We calculated the density of states near the Fermi level, distance to the site's neighbours and change in volume per atom of 14 point defects in crystals that contain niobium with PBEsol as implemented in VASP, and the table that follows reports the values obtained.

| crystal | crystal structure | defect | DOS within 0.4 eV of the Fermi level (states/eV per atom) | mean distance to neighbours (Å) | change in volume (%) |
|---|---|---|---|---|---|
| Ba2TiNbO6 | P4/mmm | N-doped, cell of 40 atoms | 0.19 | 1.939 | 0.275 |
| NbN | NiAs type | 5.56% Ta | 0.21 | 2.182 | 0.020 |
| Hf2Nb2CN3 | Pm | 8.33% O, −0.75% biaxial strain in the (001) plane | 0.30 | 2.330 | 0.170 |
| TaNb3As2P2 | Pmm2 | 25% S | 0.30 | 2.527 | -0.337 |
| HfNbCN | R3m | Ta-doped, cell of 28 atoms | 0.30 | 2.212 | -0.011 |
| TiTaNbC3 | P3m1 | 3.7% P | 0.32 | 2.367 | 1.653 |
| NbAl5 | R-3c | Zn-doped, cell of 36 atoms | 0.33 | 2.819 | -0.027 |
| Nb4AsP3 | C2 | 16.7% O | 0.34 | 2.457 | -2.930 |
| NbSi2 | P6_222 | 11.1% V | 0.34 | 2.640 | -1.367 |
| HfNbWC3 | P3m1 | 3.7% N | 0.34 | 2.296 | 0.005 |
| TaNbP2 | Pmm2 | Bi-doped, cell of 32 atoms | 0.35 | 2.707 | 2.815 |
| NbAlWC | P6_3mc | Pb-doped, cell of 32 atoms | 0.49 | 2.973 | 1.769 |
| NbMo2 | CdI2 type | 16.7% Sn, +2.4% biaxial strain in the (0001) plane | 0.66 | 2.835 | 0.753 |
| Nb3Pt | Pm-3n | Zr-doped, cell of 32 atoms | 1.01 | 3.008 | 0.654 |

At the upper end of the density of states near the Fermi level values stands Zr-doped Nb3Pt with 1.01 states/eV per atom, and at the lower end stands N-doped Ba2TiNbO6 with 0.19 states/eV per atom. On the whole, the distance to the site's neighbours is larger where the density of states near the Fermi level is higher, even if not every pair of crystals follows this pattern. Not all crystals follow the trend, as HfNbWC3 with 3.7% N and TaNb3As2P2 with 25% S show. The density of states near the Fermi level is higher for HfNbWC3 with 3.7% N (0.34 states/eV per atom versus 0.30 states/eV per atom), but the distance to the site's neighbours of HfNbWC3 with 3.7% N, 2.296 Å, is smaller than that of TaNb3As2P2 with 25% S, 2.527 Å.